For 16 crystals that contain arsenic, the volume per atom and entropy at 298 K were computed at the PET-OMAD-S level with UPET. The table gives the results.

```
crystal         structure  volume per atom (Å³)  entropy at 298 K (J/(K·mol of atoms))
Li4MgZn3As4         P-43m                17.564                                   29.5
CaRu2As2           I4/mmm                17.737                                   31.6
MgNiAs       half-Heusler                15.662                                   30.3
BAsO4                 I-4                11.625                                   13.6
Y4As3P              Pm-3m                23.360                                   32.9
GaBAs2                R3m                17.962                                   25.4
InB3As4             P-43m                16.980                                   23.3
Li2ZnCdAs2          P-4m2                18.524                                   32.5
Y4Bi3As             Pm-3m                28.732                                   42.8
Sc4As3P             Pm-3m                19.404                                   28.4
B2AsN               P-4m2                 9.505                                   11.9
Al4SbAs3            P-43m                24.384                                   29.4
Cu3AsSe4            P-43m                20.969                                   39.0
LiMgAs       half-Heusler                19.402                                   27.2
AlB2As3             I-4m2                16.414                                   21.0
Al2GaSbAs2          I-4m2                24.844                                   32.0
```

No crystal in the table exceeds the entropy at 298 K of Y4Bi3As, and none falls below that of B2AsN. The entropy at 298 K and the volume per atom tend to move together. Where the entropy at 298 K is higher, the volume per atom is mostly larger too. An exception appears between MgNiAs (entropy at 298 K 30.3 J/(K·mol of atoms), volume per atom 15.662 Å³) and GaBAs2 (entropy at 298 K 25.4 J/(K·mol of atoms), volume per atom 17.962 Å³). The entropy at 298 K is higher for MgNiAs, but its volume per atom is smaller.